Crystals of space group P4/nmm that contain nitrogen and their calculated lattice parameter a, formation energy and density

For 8 crystals of space group P4/nmm that contain nitrogen we calculated the lattice parameter a, formation energy and density with LDA, using GPAW, and the results are collected in the table below. The mean atomic mass needs no calculation, as it follows from the formula alone.

| crystal | a (Å) | formation energy (eV/atom) | mean atomic mass (u) | density (g/cm³) |
|---|---|---|---|---|
| TaRuN | 2.977 | -0.826 | 98.7 | 14.2 |
| RuWN | 2.784 | -0.289 | 99.6 | 14.9 |
| TaWN | 3.051 | -1.008 | 126.3 | 17.5 |
| ScGaN2 | 3.087 | -1.314 | 35.7 | 5.8 |
| ScInN2 | 3.193 | -1.129 | 46.9 | 6.8 |
| TaMoN | 3.045 | -1.059 | 97.0 | 13.6 |
| ScAlN2 | 3.036 | -1.858 | 25.0 | 4.3 |
| VRuN | 2.801 | -0.839 | 55.3 | 9.2 |

The lattice parameter a is largest for ScInN2 (3.193 Å) and smallest for RuWN (2.784 Å). On the whole, crystals with a higher formation energy tend to have a smaller lattice parameter a, although the trend is not without exceptions. TaWN and ScAlN2 run against this tendency. Although the formation energy of TaWN is higher, -1.008 eV/atom as against -1.858 eV/atom, its lattice parameter a (3.051 Å) is larger than that of ScAlN2 (3.036 Å). The 3 crystals that contain ruthenium have a mean lattice parameter a of 2.854 Å, compared with 3.082 Å for the others. Because LDA usually underestimates volumes slightly, the densities it gives are slightly too high.